**Calculated exciton binding energy, energy of the first bright exciton and refractive index at 589 nm with excitons of crystals that contain silicon**

For each of 11 crystals that contain silicon the table gives exciton binding energy, energy of the first bright exciton and refractive index at 589 nm with excitons from HSE06+BSE calculations run in VASP. Before the property calculations, each structure was relaxed with HSE06.

```
crystal     structure  binding energy of the lowest direct exciton (eV)  first bright exciton (eV)  refractive index at 589 nm, with excitons
ZrSiO4          F-43m                                             1.611                      4.959                                        1.6
SnSiO4            I-4                                             1.695                      4.018                                        1.6
SnSiO4           P321                                             1.328                      2.776                                        1.7
TiSiO4          F-43m                                             2.287                      4.099                                        1.7
TiSiO4           P2_1                                             1.419                      4.025                                        1.7
SiC2N4          Pn-3m                                             2.045                      4.236                                        1.7
ZrSiO4       I4_1/amd                                             0.919                      5.848                                        2.0
ZrHfSiGeO8      I-4m2                                             0.684                      6.168                                        2.0
Zr2SiGeO8       I-4m2                                             0.846                      5.942                                        2.1
Si5SnN8            Pm                                             0.682                      4.131                                        2.1
SiC3N4             Pm                                             0.339                      3.997                                        2.4
```

Here the refractive index at 589 nm with excitons gives no clear indication of the energy of the first bright exciton. Crystals that contain zirconium (4 in the table) average 5.729 eV in energy of the first bright exciton, while the others average 3.897 eV.